The table below lists the maximum atomic spin moment and maximum gap near the Fermi level of 14 point defects in crystals that contain oxygen. All values were calculated with PBE in VASP.

| crystal | crystal structure | defect | max. spin moment of an atom (μB) | max. gap near the Fermi level (eV) |
|---|---|---|---|---|
| ZnO | rock salt | Zn vacancy, cell of 31 atoms | 0.116 | 0.820 |
| Si4SN4O | Cm | N vacancy (site 1 of 2), cell of 29 atoms | 0.141 | 1.401 |
| InBO3 | R-3c | Hg-doped, cell of 40 atoms | 0.186 | 1.627 |
| LaInCu2O4 | C2/m | 25% N, +2% biaxial strain in the (001) plane | 0.329 | 0.766 |
| MgZnO2 | P3m1 | Zn vacancy (site 2 of 2), cell of 31 atoms | 0.352 | 1.729 |
| CeO2 | fluorite | Ce vacancy, cell of 23 atoms | 0.357 | 1.525 |
| Al3GaO6 | R-3 | Al vacancy (site 2 of 2), cell of 39 atoms | 0.419 | 3.934 |
| Ta3NbO10 | Cm | 5% N | 0.461 | 0.964 |
| ZnCO3 | R-3c | Au-doped, cell of 30 atoms | 0.521 | 1.850 |
| HfTiO4 | Cm | 12.5% N | 0.525 | 1.677 |
| Mg2Zr3O8 | P6_3mc | Zr vacancy, cell of 25 atoms | 0.694 | 2.496 |
| HfO2 | P4_2/nmc | Nb-doped, −2% biaxial strain in the (001) plane, cell of 24 atoms | 0.751 | 3.381 |
| Cs2TiGe3O9 | P6_3/m | Ge vacancy, cell of 29 atoms | 0.829 | 1.759 |
| YTaO4 | C2/c | 25% Ti | 0.873 | 2.787 |

The maximum atomic spin moment and the maximum gap near the Fermi level tend to increase together. The tendency does not hold for the Ge vacancy in Cs2TiGe3O9 and the Al vacancy in Al3GaO6. Of the two, the Ge vacancy in Cs2TiGe3O9 has the larger maximum atomic spin moment, at 0.829 μB compared with 0.419 μB. Its maximum gap near the Fermi level, however, is smaller: 1.759 eV compared with 3.934 eV. The maximum gap near the Fermi level ranges from 0.766 eV for LaInCu2O4 with 25% N to 3.934 eV for the Al vacancy in Al3GaO6.